Calculated defect formation energy, maximum shift of a host atom and density of states near the Fermi level across hydrogen interstitials

This table covers 8 hydrogen interstitials. Its columns show the defect formation energy, maximum shift of a host atom and density of states near the Fermi level. Each value is the result of a calculation with r2SCAN, done in VASP.

| crystal | crystal structure | defect | defect formation energy (eV) | max. shift of a host atom (Å) | DOS within 0.4 eV of the Fermi level (states/eV per atom) |
|---|---|---|---|---|---|
| Ta | bcc | H interstitial, cell of 33 atoms | -0.463 | 0.06 | 1.20 |
| TiH | rock salt | H interstitial, cell of 55 atoms | -0.386 | 0.16 | 0.71 |
| Nb3Pb | Pm-3n | H interstitial, cell of 33 atoms | -0.241 | 0.11 | 1.01 |
| Cr | bcc | H interstitial, cell of 33 atoms | 0.647 | 0.09 | 0.71 |
| SrN2 | I4/mmm | H interstitial, cell of 25 atoms | 0.719 | 0.14 | 0.49 |
| MgHfB4 | Pmmm | H interstitial, cell of 25 atoms | 1.150 | 0.09 | 0.18 |
| ZrHf4N5 | C2/m | H interstitial, cell of 31 atoms | 1.255 | 0.12 | 0.28 |
| Hf2Ta3C5 | R-3m | H interstitial, cell of 31 atoms | 1.302 | 0.12 | 0.23 |

Sort the crystals by defect formation energy, and the density of states near the Fermi level mostly falls as you go. Not every crystal fits. The H interstitial in Nb3Pb has a higher defect formation energy than the H interstitial in TiH, -0.241 eV against -0.386 eV. Yet its density of states near the Fermi level is higher, 1.01 states/eV per atom against 0.71 states/eV per atom. 3 crystals in the table contain hafnium. Their mean density of states near the Fermi level is 0.23 states/eV per atom. For the rest, it is 0.82 states/eV per atom. All defects here carry no charge. Their energies assume that atoms are exchanged with the pure elements.